## Crystals that contain oxygen: maximum zone-centre phonon frequency without LO shift, volume per atom and density

We calculated the maximum zone-centre phonon frequency without LO shift, volume per atom and density of 15 crystals that contain oxygen with vdW-DF3-opt2, using Quantum ESPRESSO, and collected the results in the table. The formula alone determines the mean atomic mass, so that column is not a result of the calculations.

```
crystal            max. phonon at Γ, no LO shift (cm⁻¹)  volume per atom (Å³)  density (g/cm³)  mean atomic mass (u)
SiO2 (CdI2 type)                                  828.4                 9.535              3.5                    20
Cd2SiO4 (I4/mmm)                                  791.1                10.560              7.1                    45
Sr2SiO4 (I4/mmm)                                  611.7                12.002              5.3                    38
Ca2Ti2O5 (P4/mmm)                                 624.9                12.065              3.9                    28
SiPb2O4 (I4/mmm)                                  634.8                12.819              9.4                    72
SrRu2O6 (P-31m)                                   647.9                13.547              5.3                    43
Ti2Pb2O5 (P4/mmm)                                 522.5                13.841              7.9                    66
Sc3AlO (Pm-3m)                                    502.3                16.508              3.6                    36
Sc3InO (Pm-3m)                                    467.4                17.117              5.2                    53
Ca2AuBrO2 (R-3m)                                  586.4                19.613              5.5                    65
CO (P2_13)                                       2115.9                20.136              1.2                    14
Y3MgO (Pm-3m)                                     368.9                22.107              4.6                    61
Y4O (Pm-3m)                                       272.6                23.555              5.2                    74
La3MgO (Pm-3m)                                    336.2                26.346              5.8                    91
La4O (Pm-3m)                                      270.5                27.545              6.9                   114
```

The highest maximum zone-centre phonon frequency without LO shift in the table belongs to CO (2115.9 cm⁻¹), the lowest to La4O (270.5 cm⁻¹). Compare the volume per atom and maximum zone-centre phonon frequency without LO shift columns: a larger volume per atom tends to go with a lower maximum zone-centre phonon frequency without LO shift. Sr2SiO4 and CO break the rule: CO has a larger volume per atom (20.136 Å³ against 12.002 Å³) and still a higher maximum zone-centre phonon frequency without LO shift (2115.9 cm⁻¹ against 611.7 cm⁻¹).